For 15 crystals that contain silicon, we calculated the bulk modulus, volume per atom and elastic constant C44 with PET-MAD-S 1.6, using UPET. The results are collected in the table.

| crystal | bulk modulus (GPa) | volume per atom (Å³) | C44 (GPa) |
|---|---|---|---|
| Si5Pb3 (P3m1) | 37.47 | 26.77 | 6.94 |
| SiSn3Pb (R3m) | 42.65 | 33.28 | 17.73 |
| CdCu2SiSe4 (I-4) | 62.80 | 22.52 | 32.13 |
| SiGe11 (P3m1) | 63.08 | 22.72 | 33.36 |
| Si2GeSn (P31m) | 67.91 | 24.20 | 32.41 |
| YAgSi (P-62m) | 84.46 | 20.06 | 62.37 |
| Si5Ge6C (P3m1) | 85.74 | 19.70 | 45.98 |
| Si4Ge5C (R3m) | 87.05 | 19.54 | 49.38 |
| Zr2RuSi (P6_3/mmc) | 127.75 | 19.12 | 75.43 |
| YFe2Si2 (I4/mmm) | 132.97 | 14.74 | 74.94 |
| TaSi4C5 (P3m1) | 207.35 | 11.10 | 107.03 |
| Ti5SiN8 (R-3m) | 234.94 | 10.46 | 81.78 |
| Zr3Si3N8 (R-3m) | 246.37 | 11.06 | 110.68 |
| ZrSi4GeN8 (R3m) | 254.46 | 9.49 | 172.49 |
| OsSi (CsCl type) | 258.49 | 12.59 | 142.55 |

Of all crystals in the table, OsSi has the highest bulk modulus (258.49 GPa), and Si5Pb3 has the lowest bulk modulus (37.47 GPa). If you compare the elastic constant C44 and the bulk modulus column, you will see that a higher elastic constant C44 mostly goes with a higher bulk modulus. Not every pair fits. Take SiGe11 (elastic constant C44 33.36 GPa, bulk modulus 63.08 GPa) and Si2GeSn (elastic constant C44 32.41 GPa, bulk modulus 67.91 GPa): SiGe11 has the higher elastic constant C44, yet its bulk modulus is lower. Averaged over the 3 crystals that contain nitrogen, the bulk modulus comes to 245.26 GPa. The other crystals average 104.81 GPa.